Using VASP 6.6.1 with r2SCAN+rVV10, band gaps were computed for 8 crystals of four elements, and these values make up the table below. These values were computed on structures relaxed beforehand with LDA. Mean atomic masses need no calculation of this kind, since they follow from the formula.

| crystal | band gap (eV) | mean atomic mass (u) |
|---|---|---|
| Sr2ZrHfO6 (I4/m) | 4.6 | 54.1 |
| Li2TaNbO6 (C2/m) | 4.1 | 38.4 |
| K2TaNbO6 (P4/mmm) | 2.0 | 44.8 |
| CsPbBr2Cl (P4/mmm) | 1.7 | 107.1 |
| MnFeCo3Pd3 (Pmmm) | 0.0 | 75.9 |
| Au2PdSn2Sb (P-4m2) | 0.0 | 143.3 |
| Zr4HfCN4 (R-3m) | 0.0 | 61.1 |
| Hf2Ru2AsP (P-6) | 0.0 | 110.8 |

Among the crystals, 3 contain oxygen. Their mean band gap is 3.6 eV, while that of the others is 0.3 eV. As a rule, though not without exceptions, a larger band gap goes with a lower mean atomic mass in this table. Against the tendency, CsPbBr2Cl combines a larger band gap than Zr4HfCN4 (1.7 eV against 0.0 eV) with a mean atomic mass that is higher (107.1 u against 61.1 u).